Crystals that contain palladium: mean nearest-neighbour distance, density and formation energy

For 8 crystals that contain palladium, the mean nearest-neighbour distance, density and formation energy were calculated with PBEsol, using VASP. The results are given in the following table. The mean atomic mass required no calculation of the crystal and was obtained from the formula alone.

| crystal | structure | mean nearest-neighbour distance (Å) | density (g/cm³) | mean atomic mass (u) | formation energy (eV/atom) |
|---|---|---|---|---|---|
| Fe7PdPt8 | Cmmm | 2.6368 | 15.7 | 128.62 | -0.191 |
| PdPt2Te6 | R-3 | 2.6921 | 9.6 | 140.24 | -0.398 |
| Co4AgPd3 | R-3m | 2.6232 | 10.6 | 82.86 | 0.210 |
| Eu3In4Pd4 | I-43m | 2.7505 | 8.4 | 121.89 | -0.579 |
| In4AuPdSb4 | C222 | 2.7902 | 8.5 | 124.97 | -0.129 |
| PdPt2Si | Pmc2_1 | 2.3556 | 14.6 | 131.17 | -0.412 |
| Mg3Au8Pd | P-4m2 | 2.7696 | 13.1 | 146.26 | -0.248 |
| In2AuPd | P3m1 | 2.7503 | 11.2 | 133.26 | -0.102 |

No clear relation between the formation energy and the mean atomic mass was evident in this table. The formation energy ranged from -0.579 eV/atom for Eu3In4Pd4 to 0.210 eV/atom for Co4AgPd3.